The following table holds the density of states near the Fermi level, net spin moment per atom and degree of spin polarisation near the Fermi level of 8 crystals that contain cobalt. Each value was obtained from a PBE calculation in GPAW 26.7.0. A separate relaxation with PBEsol supplied the crystal structures.

```
crystal             DOS within 0.2 eV of the Fermi level (states/eV per atom)  net moment per atom (μB)  degree of spin polarisation (%)
CoRh (WC type)                                                          1.200                       1.2                                5
FeCo (P4/nmm)                                                           0.770                       2.0                               23
Co3RuSi3Ge (R3)                                                         0.561                       0.1                               50
FeCo3 (Pmmm)                                                            0.965                       1.8                               55
Co3NiSn2 (Amm2)                                                         1.187                       0.4                               55
LiTlCo2 (P6_3/mmc)                                                      1.044                       0.7                               60
Co4NiPd3 (Amm2)                                                         1.002                       1.1                               71
MnCo2Ge (Heusler)                                                       0.317                       1.3                               97
```

Sorting the crystals by net spin moment per atom leaves their densities of states near the Fermi level without a recognizable pattern. The net spin moment per atom is largest for FeCo (2.0 μB). It is smallest for Co3RuSi3Ge (0.1 μB).